Crystals of four elements: minimum optical phonon frequency and shear modulus

The minimum optical phonon frequency and shear modulus given here for 12 crystals of four elements are computed values. They come from PET-OMAD-S calculations carried out with UPET 0.3.1.

| crystal | min. optical phonon at Γ (cm⁻¹) | shear modulus (GPa) |
|---|---|---|
| TiVSi3Ge (C2) | 160.7 | 111 |
| Ti2NbCN2 (P3m1) | 154.2 | 161 |
| Sc2Al3Ga2N7 (Cm) | 145.0 | 150 |
| ScAl2InN4 (Cm) | 121.9 | 66 |
| YScB4N6 (Cm) | 116.6 | 104 |
| GaInTeS (Pmn2_1) | 36.6 | 18 |
| Cs2InAuCl6 (P4/mmm) | 32.4 | 12 |
| Mg3Zn4Se5S2 (R3m) | 27.0 | 21 |
| Zn2CdHgSe4 (P3m1) | 23.2 | 19 |
| HgPtTeSe (P4/mmm) | 23.2 | 25 |
| Cs2GeI5Br (I4mm) | 20.3 | 4 |
| YIn2BN4 (I4/mmm) | −504.7 | 54 |

The shear modulus generally increases with the minimum optical phonon frequency. This holds for most, though not necessarily all, of the crystals. Compare Cs2InAuCl6 with YIn2BN4. The minimum optical phonon frequency is 32.4 cm⁻¹ for Cs2InAuCl6 and −504.7 cm⁻¹ for YIn2BN4. The shear modulus, however, is 12 GPa for Cs2InAuCl6 and 54 GPa for YIn2BN4, so that of Cs2InAuCl6 is lower.

GaInTeS and HgPtTeSe form another exception. The minimum optical phonon frequency of GaInTeS (36.6 cm⁻¹) is higher than that of HgPtTeSe (23.2 cm⁻¹). The shear modulus of GaInTeS (18 GPa) is, however, lower than that of HgPtTeSe (25 GPa). 4 crystals in the table contain indium. Their mean minimum optical phonon frequency is −78.4 cm⁻¹. The remaining crystals average 83.8 cm⁻¹.

The phonon frequencies below follow the usual convention. Imaginary frequencies are written with a negative sign. Any such frequency indicates that the structure is unstable in this form.